The following table gives the band gaps of 8 crystals that contain tungsten. The values are results of LDA calculations carried out in Quantum ESPRESSO 7.5. Structural relaxation preceded these calculations and was done with rev-vdW-DF2. The mean atomic mass is fixed by the composition and is not an outcome of the calculations.

\begin{tabular}{lrrr}
\hline
crystal & structure & mean atomic mass (u) & band gap (eV) \\
\hline
W3MoTe8 & Pmm2 & 139 & 0.723 \\
W2Te3Se & P3m1 & 138 & 0.673 \\
WMo3Te6S2 & Pm & 108 & 0.565 \\
WMoSe4 & P-6m2 & 99 & 0.837 \\
WSn3Se5S3 & P3m1 & 86 & 0.000 \\
TaVW2S8 & Imm2 & 71 & 0.000 \\
TaWMo2S8 & P3m1 & 68 & 0.000 \\
WTeO6 & Pmmn & 51 & 0.000 \\
\hline
\end{tabular}

On the whole, the mean atomic mass is higher where the band gap is larger. WMoSe4 and W2Te3Se do not fit the pattern. With 0.837 eV, WMoSe4 has a larger band gap than W2Te3Se with 0.673 eV, yet the mean atomic mass of WMoSe4 (99 u) is lower than that of W2Te3Se (138 u). For the 4 crystals that contain sulfur, the mean band gap comes to 0.141 eV. The remaining crystals average 0.558 eV.